## Crystals with the half-Heusler structure: Fermi velocities

The table below gives the Fermi velocities of 7 crystals with the half-Heusler structure, calculated with PBEsol+SOC in Elk. Before these calculations, the crystal structures were relaxed with PBEsol. The mean atomic mass is not a calculated result but follows from the formula.

```
crystal  mean atomic mass (u)  mean Fermi velocity (×10⁵ m/s)
MgHgSb                    116                            6.81
TiNiSb                     76                            2.52
MnIrSb                    123                            4.37
MgAgSb                     85                            6.78
MnNiSb                     78                            8.14
LiMgSb                     51                            5.60
MgAuSb                    114                            6.47
```

In this table the Fermi velocity and the mean atomic mass show no clear relation. MgHgSb and MgAgSb have nearly the same Fermi velocity (6.81 ×10⁵ m/s and 6.78 ×10⁵ m/s) but clearly different mean atomic masses (116 u and 85 u). The values of Fermi velocity span the interval between TiNiSb, with 2.52 ×10⁵ m/s, and MnNiSb, with 8.14 ×10⁵ m/s.